### Table of effective electron mass and minimum direct gap for crystals of space group P-3m1

The table below lists 7 crystals of space group P-3m1 with their effective electron mass and minimum direct gap, all calculated with LDA in Quantum ESPRESSO. Before these calculations, the structures were relaxed with a different method, PBE+D3(BJ).

| crystal | electron mass (mₑ) | minimum direct gap (eV) |
|---|---|---|
| ZnB2I8 | 0.626 | 0.40 |
| ZrHfS4 | 0.546 | 1.34 |
| HfSnS4 | 0.424 | 1.46 |
| Pd3P2S8 | 1.035 | 1.52 |
| MoSeS | 0.560 | 1.58 |
| MgB2Br8 | 0.587 | 2.05 |
| HfSnO4 | 0.429 | 2.27 |

The minimum direct gap does not follow the effective electron mass in any clear way across this table. The effective electron mass of HfSnS4 (0.424 mₑ) is close to that of HfSnO4 (0.429 mₑ). Their minimum direct gap, however, is quite different, 1.46 eV for HfSnS4 and 2.27 eV for HfSnO4.